**Table: density, effective electron mass, volume per atom and minimum direct gap of crystals of space group Pm**

The table below gives the density, effective electron mass, volume per atom and minimum direct gap of 8 crystals of space group Pm, all calculated with PBEsol in VASP 6.6.1.

```
crystal	density (g/cm³)	electron mass (mₑ)	volume per atom (Å³)	minimum direct gap (eV)
Al5GaSb3As3	4.2	0.086	25.94	0.505
AlGa2InP4	3.9	0.142	21.45	1.463
Y3GaN4	5.2	0.339	15.61	1.150
ZrHfTi2S8	4.7	0.395	18.19	0.414
Mg2Sc2AlGaO8	3.9	0.438	11.00	3.676
ScAl3O6	2.5	0.506	14.61	3.277
BaPbC2S2N2Cl2	4.1	0.796	21.36	2.927
Y2Al3B3N8	4.1	1.095	10.15	1.305
```

Al5GaSb3As3 has the largest volume per atom in the table, at 25.94 Å³, and Y2Al3B3N8 the smallest, at 10.15 Å³. Broadly, the larger the volume per atom, the smaller the effective electron mass, though the rule is not strict. BaPbC2S2N2Cl2 goes against this: its volume per atom is larger than that of Y3GaN4 (21.36 Å³ against 15.61 Å³), yet its effective electron mass is larger (0.796 mₑ against 0.339 mₑ). The volume per atom hardly differs between AlGa2InP4 (21.45 Å³) and BaPbC2S2N2Cl2 (21.36 Å³), whereas the effective electron mass does: 0.142 mₑ for AlGa2InP4, 0.796 mₑ for BaPbC2S2N2Cl2.